# Bulk modulus and formation energy for a set of crystals of four elements

Listed: bulk modulus and formation energy of 8 crystals of four elements, computed with MACE-MPA-0 in MACE. No calculation was needed for the mean atomic mass, which follows directly from the formula.

```
crystal              mean atomic mass (u)  bulk modulus (GPa)  formation energy (eV/atom)
Si2As3PO14 (P1)                        27               123.2                      −1.814
NaLiNbO2 (P3m1)                        31                78.7                      −1.748
BaNb2PbO6 (Fm-3m)                      63               166.9                      −2.484
BaSn2PbO6 (Pmm2)                       68               119.1                      −1.930
LuYSi2O7 (C2)                          39               141.7                      −3.426
GaInSbN (R3m)                          80                55.1                       0.085
Ca4SbPO (Cmcm)                         47                49.4                      −1.674
Ge3SnTeSe3 (P4/mmm)                    88                54.9                      −0.190
```

A tendency is seen: as the formation energy rises, the bulk modulus mostly falls. Against this trend, the bulk modulus of GaInSbN (55.1 GPa) is higher than that of Ca4SbPO (49.4 GPa), even though the formation energy of GaInSbN (0.085 eV/atom) is higher than that of Ca4SbPO (−1.674 eV/atom). The bulk modulus ranges from 49.4 GPa for Ca4SbPO to 166.9 GPa for BaNb2PbO6.